## Table of formation energy and density of states near the Fermi level for crystals that contain silicon

This page collects 11 crystals that contain silicon together with their formation energy and density of states near the Fermi level, which we calculated with PBE using the unnamed code.

```
crystal            formation energy (eV/atom)  DOS within 0.2 eV of the Fermi level (states/eV per atom)
SiGe5Pb4 (Imm2)                          0.25                                                      0.167
LaIr3Si2 (P6/mmm)                       -0.93                                                      0.253
ZrSi4Ge5 (I-4m2)                         0.15                                                      0.263
LuNbSi2 (Pmc2_1)                        -0.65                                                      0.265
ScNbSi2 (Pmc2_1)                        -0.73                                                      0.267
NiCu2PtSi4 (Pm)                         -0.23                                                      0.342
PtSiSnC (P3m1)                           0.12                                                      0.418
TaSi2SnC2 (P3m1)                         0.22                                                      0.540
HfWSiC (Pmmm)                            0.37                                                      0.558
VWSi2 (Pmc2_1)                          -0.23                                                      0.589
Zr2Mo2Si3Ge (Pm)                        -0.31                                                      0.761
```

- Looking at the density of states near the Fermi level, the values span from 0.167 states/eV per atom for SiGe5Pb4 to 0.761 states/eV per atom for Zr2Mo2Si3Ge.
- The formation energy does not follow the density of states near the Fermi level in any recognisable pattern across this set.
- Although the density of states near the Fermi level of ZrSi4Ge5 (0.263 states/eV per atom) is almost equal to that of ScNbSi2 (0.267 states/eV per atom), the two crystals differ markedly in formation energy: 0.15 eV/atom against -0.73 eV/atom.